### Crystals that contain scandium: volume per atom and band gap

Calculated here with PBEsol in VASP 6.6.1: volume per atom and band gap of 12 crystals that contain scandium, one row per crystal. The mean atomic mass follows from the formula alone and is not an output of the runs.

```
crystal      structure  volume per atom (Å³)  mean atomic mass (u)  band gap (eV)
K2Sc2TeSO2        Pmm2                25.258                 44.97           0.00
Sc2SeN          P4/mmm                15.610                 45.72           0.00
Na2ScCuF6        Fm-3m                14.094                 26.85           0.00
ScCoTe          P4/nmm                19.670                 77.16           0.00
Sc4Cu3Ru         Im-3m                16.357                 58.94           0.00
ScZn2           I4/mmm                16.409                 58.57           0.00
Sc4Al3GaO12         R3                10.211                 26.12           4.31
Sc2TaNbO8           Cm                13.615                 40.98           3.32
Sc3AlN4           Amm2                13.693                 27.23           2.25
ScTaInC           P3m1                16.292                 88.18           0.00
ScN           P4_2/mnm                14.528                 29.48           1.95
YScGa2N4        P4/mmm                11.484                 41.17           0.00
```

Sorting by volume per atom roughly sorts by mean atomic mass as well, with a larger volume per atom usually meaning a higher mean atomic mass. An exception is K2Sc2TeSO2 against ScTaInC. Its volume per atom is larger (25.258 Å³ against 16.292 Å³), yet its mean atomic mass is lower (44.97 u against 88.18 u). A further pair goes against the trend as well. Compared with YScGa2N4, Na2ScCuF6 has the larger volume per atom, 14.094 Å³ against 11.484 Å³, but its mean atomic mass, at 26.85 u, is lower than the 41.17 u of YScGa2N4. Looking down the volume per atom column, the values run from 10.211 Å³ for Sc4Al3GaO12 to 25.258 Å³ for K2Sc2TeSO2. A pair worth recording: Sc4Cu3Ru and ScTaInC, nearly matched in volume per atom (16.357 Å³, 16.292 Å³) but clearly apart in mean atomic mass (58.94 u, 88.18 u).